# Surface energy, ionisation energy, electron affinity and mean nearest-neighbour distance in a set of films that contain gallium

Below are 9 films that contain gallium. Their surface energy, ionisation energy, electron affinity and mean nearest-neighbour distance come from PBEsol calculations carried out in the unnamed code.

\begin{tabular}{lrrrrrr}
\hline
crystal & crystal structure & film & surface energy (J/m²) & ionisation energy (eV) & electron affinity (eV) & mean nearest-neighbour distance (Å) \\
\hline
GaInSb2(11-20) & R3m & 6.7 Å & 0.5 & 4.622 & 4.6 & 2.6933 \\
Ga2HgSe2(010) & C2/m & 7.5 Å & 0.5 & 4.717 & 4.0 & 2.5218 \\
Ga3InSb2AsP(010) & Cm & 6.3 Å & 0.6 & 4.873 & 4.7 & 2.4726 \\
AlGa2In2As5(11-20) & R3m & 4.1 Å & 0.5 & 5.291 & 3.7 & 2.4428 \\
GaInN2(010) & Cm & 6.7 Å & 1.5 & 5.552 & 4.6 & 1.9448 \\
Ga2AsP(11-20) & P3m1 & 3.9 Å & 0.6 & 5.665 & 3.8 & 2.3153 \\
GaAlN2(100) & P-4m2 & 11.0 Å & 2.2 & 5.683 & 3.7 & 1.8802 \\
GaN(11-20) & wurtzite & 11.1 Å & 1.9 & 5.936 & 4.1 & 1.9055 \\
AlGaO3(010) & Cc & 11.2 Å & 1.1 & 7.163 & 4.1 & 1.7344 \\
\hline
\end{tabular}

The ionisation energy and the mean nearest-neighbour distance tend to move in opposite directions: a higher ionisation energy usually means a smaller mean nearest-neighbour distance. For Ga2AsP(11-20) and GaInN2(010), the ionisation energy is 5.665 eV and 5.552 eV, and the mean nearest-neighbour distance is 2.3153 Å and 1.9448 Å. Here the crystal with the higher ionisation energy has the larger mean nearest-neighbour distance, against the tendency.